### Minimum direct gaps for crystals of three elements

Below you will find 16 crystals of three elements. Their minimum direct gaps were computed with PBE in CP2K. The crystal structures had been relaxed with rev-vdW-DF2 before these calculations. The mean atomic mass in the table is not a calculated result. It follows directly from the formula.

| crystal | minimum direct gap (eV) | mean atomic mass (u) |
|---|---|---|
| SnPbTe2 (Pmn2_1) | 0.32 | 145 |
| ZnPbSe2 (P-6m2) | 0.36 | 108 |
| Mo2Te3S (P3m1) | 0.36 | 101 |
| CrWS4 (P-6m2) | 0.48 | 61 |
| Sn2AsBr (Pmn2_1) | 0.83 | 98 |
| WMo2Te6 (P3m1) | 0.98 | 127 |
| WMoTe4 (C2/m) | 1.05 | 132 |
| CdSnO2 (P4mm) | 1.15 | 66 |
| GeSnS2 (Pmn2_1) | 1.17 | 64 |
| WMo2O6 (P3m1) | 1.28 | 52 |
| WMoO4 (P-6m2) | 1.29 | 57 |
| WMo2Se6 (P3m1) | 1.30 | 94 |
| GaSBr (Pmmn) | 1.50 | 61 |
| WMo2S6 (P3m1) | 1.53 | 63 |
| ZnGeO2 (P4mm) | 2.25 | 43 |
| WO2F2 (Pmc2_1) | 2.99 | 51 |

On the whole, a larger minimum direct gap goes with a lower mean atomic mass in this table. Expect some exceptions. Not every pair follows this. For WMo2Se6 the minimum direct gap is 1.30 eV and the mean atomic mass is 94 u. For CrWS4 they are 0.48 eV and 61 u. So the larger minimum direct gap here comes with the higher mean atomic mass. In the series WMo2O6 1.28 eV, WMo2S6 1.53 eV, WMo2Se6 1.30 eV, WMo2Te6 0.98 eV, only one element changes, moving down a group, but the minimum direct gap neither rises nor falls throughout.